Computed mean nearest-neighbour distance and surface energy for films that contain yttrium

The table below lists the mean nearest-neighbour distance and surface energy of 6 films that contain yttrium, all calculated with SevenNet-0 in SevenNet.

| crystal | crystal structure | film | mean nearest-neighbour distance (Å) | surface energy (J/m²) |
|---|---|---|---|---|
| LiYGa4(11-20) | P-6m2 | 4.4 Å | 2.740 | 0.794 |
| Y2O3(11-20) | P-3m1 | 7.3 Å | 2.181 | 1.318 |
| YNi(010) | Pnma | 6.1 Å | 2.635 | 1.089 |
| YAl2Si2(11-20) | P-3m1 | 8.4 Å | 2.594 | 0.891 |
| YFe2Si2(100) | I4/mmm | 7.8 Å | 2.379 | 1.809 |
| YTaO4(010) | P2/c | 5.5 Å | 1.958 | 0.569 |

In this table, the surface energy and the mean nearest-neighbour distance show no clear relation to each other. Looking down the mean nearest-neighbour distance column, the largest value belongs to LiYGa4(11-20) (2.740 Å) and the smallest to YTaO4(010) (1.958 Å).